## Mean nearest-neighbour distance and minimum optical phonon frequency of crystals of space group P4/mmm

The 10 crystals of space group P4/mmm in the table below were treated with SevenNet-l3i5 in SevenNet 0.13.0, and their calculated mean nearest-neighbour distance and minimum optical phonon frequency are listed.

\begin{tabular}{lrr}
\hline
crystal & mean nearest-neighbour distance (Å) & min. optical phonon at Γ (cm⁻¹) \\
\hline
La2TiBiO6 & 2.202 & -281.1 \\
SnPbBi2O6 & 2.238 & -280.2 \\
CaZr2SnS6 & 2.690 & -142.5 \\
CoNi3Ge8 & 2.443 & 41.5 \\
AlCuRh2 & 2.590 & 113.1 \\
LiZr2BiO6 & 2.233 & -220.9 \\
NaSb & 3.304 & 88.3 \\
TiMnZn2O6 & 2.008 & -250.1 \\
KNb2BiO6 & 2.199 & -93.9 \\
ZnPt & 2.698 & 136.0 \\
\hline
\end{tabular}

ZnPt shows the highest minimum optical phonon frequency (136.0 cm⁻¹) and La2TiBiO6 the lowest (−281.1 cm⁻¹). Broadly speaking, the mean nearest-neighbour distance follows the minimum optical phonon frequency: where one is higher, the other is usually larger.

KNb2BiO6 and SnPbBi2O6 depart from this pattern: with −93.9 cm⁻¹ against −280.2 cm⁻¹, KNb2BiO6 has the higher minimum optical phonon frequency, yet its mean nearest-neighbour distance of 2.199 Å is smaller than the 2.238 Å found for SnPbBi2O6. Averaged over the 5 crystals that contain oxygen, the minimum optical phonon frequency is −225.2 cm⁻¹. For the other crystals the mean is 47.3 cm⁻¹. Negative entries in the table denote imaginary phonon frequencies, which indicate that the structure is not stable in this form.